## Computed maximum zone-centre phonon frequency without LO shift and band gap of crystals that contain oxygen

Listed are 11 crystals that contain oxygen with their maximum zone-centre phonon frequency without LO shift and band gap, as calculated in the unnamed plane-wave code with HSE06. Mean atomic masses were taken from the formulas and were not a result of the calculations.

```
crystal    structure  max. phonon at Γ, no LO shift (cm⁻¹)  band gap (eV)  mean atomic mass (u)
Sr6SiGeO2     P4/mmm                                 384.4           0.26                 65.84
Sb2SeO2       I4/mmm                                 429.0           0.54                 70.90
Bi2SeO2       I4/mmm                                 438.4           1.13                105.79
CdO         wurtzite                                 456.1           1.10                 64.20
LaAgO2          R-3m                                 573.4           4.20                 69.69
NaNbO3          P4mm                                 690.4           3.14                 32.78
Ba2TaAlO6      Fm-3m                                 798.1           5.23                 57.86
InMoO4          Cmmm                                 820.8           1.95                 45.79
TaNbGa2O8         P2                                 847.3           4.90                 45.11
AlWO4           Cmmm                                 903.8           0.00                 45.80
Zr2SiGeO8      I-4m2                                 982.4           6.50                 34.26
```

A tendency showed between maximum zone-centre phonon frequency without LO shift and mean atomic mass: as one rose, the other mostly fell. The comparison of AlWO4 with NaNbO3 ran the other way. With 903.8 cm⁻¹ against 690.4 cm⁻¹, AlWO4 had the higher maximum zone-centre phonon frequency without LO shift, yet its mean atomic mass of 45.80 u was higher than the 32.78 u of NaNbO3. Of the crystals listed, Zr2SiGeO8 had the highest maximum zone-centre phonon frequency without LO shift, 982.4 cm⁻¹, and Sr6SiGeO2 the lowest maximum zone-centre phonon frequency without LO shift, 384.4 cm⁻¹.